For 10 crystals that contain titanium, the formation energy, density and mean nearest-neighbour distance were calculated with VASP at the BLYP level. The results are given in the table.

<table>
<tr><th>crystal</th><th>structure</th><th>formation energy (eV/atom)</th><th>density (g/cm³)</th><th>mean nearest-neighbour distance (Å)</th></tr>
<tr><td>Ti3AlN</td><td>Pm-3m</td><td>-0.918</td><td>4.22</td><td>2.258</td></tr>
<tr><td>TiSiC2</td><td>R3m</td><td>-0.240</td><td>3.40</td><td>1.957</td></tr>
<tr><td>TiNbSi</td><td>P-62m</td><td>-0.518</td><td>5.62</td><td>2.622</td></tr>
<tr><td>TiTaSi</td><td>P-62m</td><td>-0.450</td><td>8.66</td><td>2.611</td></tr>
<tr><td>TiTa2Si2</td><td>P4/mbm</td><td>-0.456</td><td>9.57</td><td>2.550</td></tr>
<tr><td>ZrTiSi</td><td>P-62m</td><td>-0.653</td><td>5.05</td><td>2.706</td></tr>
<tr><td>Ti2CN</td><td>R3m</td><td>-1.005</td><td>3.88</td><td>2.025</td></tr>
<tr><td>TiSiC2</td><td>P-4m2</td><td>-0.195</td><td>3.39</td><td>1.968</td></tr>
<tr><td>HfTi2N</td><td>Cmmm</td><td>-0.972</td><td>7.78</td><td>2.140</td></tr>
<tr><td>HfTiSi</td><td>P-62m</td><td>-0.598</td><td>7.88</td><td>2.686</td></tr>
</table>

The formation energy ranges from -1.005 eV/atom for Ti2CN to -0.195 eV/atom for TiSiC2 (P-4m2). No clear relation between the formation energy and the mean nearest-neighbour distance is apparent in this table. The mean formation energy is -0.444 eV/atom for the 7 crystals that contain silicon and -0.965 eV/atom for those that do not.